# Ionisation energy and band gap for a set of films with (11-20) faces that contain nitrogen

PBE calculations in GPAW 26.7.0 gave the ionisation energy and band gap listed here for 8 films with (11-20) faces that contain nitrogen. The geometries come from an earlier relaxation with PBEsol.

| crystal | crystal structure | film | ionisation energy (eV) | band gap (eV) |
|---|---|---|---|---|
| AlGaAsN(11-20) | P3m1 | 7.1 Å | 4.86 | 0.6 |
| BN(11-20) | wurtzite | 6.4 Å | 6.47 | 3.6 |
| ZnSiN2(11-20) | P3m1 | 9.1 Å | 5.11 | 1.1 |
| Al2GaN3(11-20) | P3m1 | 9.4 Å | 5.67 | 2.3 |
| Ca2IN(11-20) | R-3m | 7.5 Å | 3.39 | 1.4 |
| AlN(11-20) | wurtzite | 9.3 Å | 5.84 | 3.0 |
| B2PN(11-20) | R3m | 5.8 Å | 5.16 | 1.2 |
| AlBN2(11-20) | R3m | 8.5 Å | 5.00 | 2.4 |

The ionisation energy ranges from 3.39 eV for Ca2IN(11-20) to 6.47 eV for BN(11-20). Where the band gap is larger, the ionisation energy tends to be higher too. Compare Ca2IN(11-20) and ZnSiN2(11-20): the band gap is 1.4 eV against 1.1 eV, so larger for Ca2IN(11-20), but the ionisation energy of Ca2IN(11-20), 3.39 eV, is lower than the 5.11 eV of ZnSiN2(11-20). A further exception concerns AlBN2(11-20) and B2PN(11-20). Although the band gap of AlBN2(11-20) is larger (2.4 eV against 1.2 eV), its ionisation energy is lower (5.00 eV against 5.16 eV).